## Computed values of Fermi velocity and density of states near the Fermi level: crystals with the Heusler structure

The table lists Fermi velocity and density of states near the Fermi level for 16 crystals with the Heusler structure, calculated with r2SCAN in VASP 6.6.1. All structures had been relaxed with PBEsol before these calculations. Mean atomic masses are taken from the formulas, not from the calculations.

| crystal | mean atomic mass (u) | mean Fermi velocity (×10⁵ m/s) | DOS within 0.2 eV of the Fermi level (states/eV per atom) |
|---|---|---|---|
| CuAgPt2 | 140.39 | 3.1 | 0.9 |
| Ni2ReSn | 105.58 | 3.5 | 0.6 |
| HfNi2Sb | 104.41 | 7.0 | 0.3 |
| YInPd2 | 104.14 | 7.1 | 0.5 |
| TaInNi2 | 103.29 | 3.9 | 0.5 |
| TbZn2In | 101.13 | 3.3 | 0.5 |
| TaNbSi2 | 82.51 | 5.0 | 0.7 |
| MgZnAg2 | 76.36 | 14.2 | 0.2 |
| MnNi2Sn | 72.76 | 5.8 | 0.5 |
| FeRu2Si | 71.52 | 4.2 | 0.4 |
| LiMg2Pt | 62.66 | 8.6 | 0.3 |
| Fe2CoNi | 57.33 | 2.6 | 1.3 |
| LiCu2Ge | 51.67 | 11.1 | 0.2 |
| Li2AgGe | 48.59 | 10.2 | 0.3 |
| LiAl2Ru | 40.49 | 7.7 | 0.4 |
| LiAlCu2 | 40.25 | 11.6 | 0.3 |

A higher density of states near the Fermi level mostly goes with a lower Fermi velocity in this set. The tendency does not hold in every case. Compare TaNbSi2 and TbZn2In: the former has the higher density of states near the Fermi level (0.7 states/eV per atom against 0.5 states/eV per atom), but its Fermi velocity is higher (5.0 ×10⁵ m/s against 3.3 ×10⁵ m/s). Of all entries, MgZnAg2 has the highest Fermi velocity, 14.2 ×10⁵ m/s, and Fe2CoNi the lowest Fermi velocity, 2.6 ×10⁵ m/s.